The band gaps below were calculated for 10 crystals that contain titanium with PBEsol, using PySCF. The geometries come from an earlier relaxation with r2SCAN. The mean atomic mass is derived from the formula alone.

```
crystal,structure,mean atomic mass (u),band gap (eV)
SrTiPb2O6,P4mm,64.6,0.6
TiNi3,Cu3Au type,56.0,0.0
Sr2HfTiO6,I4/m,49.8,2.6
LaTiO3,cubic perovskite,47.0,0.0
BaSrTi2O6,Cm,41.7,2.0
SrTiO3,I4/mcm,36.7,1.8
TiGaN2,P4/mmm,36.4,0.0
TiZnN2,P3m1,35.3,1.0
TiN,rock salt,30.9,0.0
TiO2,fluorite,26.6,1.1
```

Sorting by band gap leaves the mean atomic mass without a clear pattern.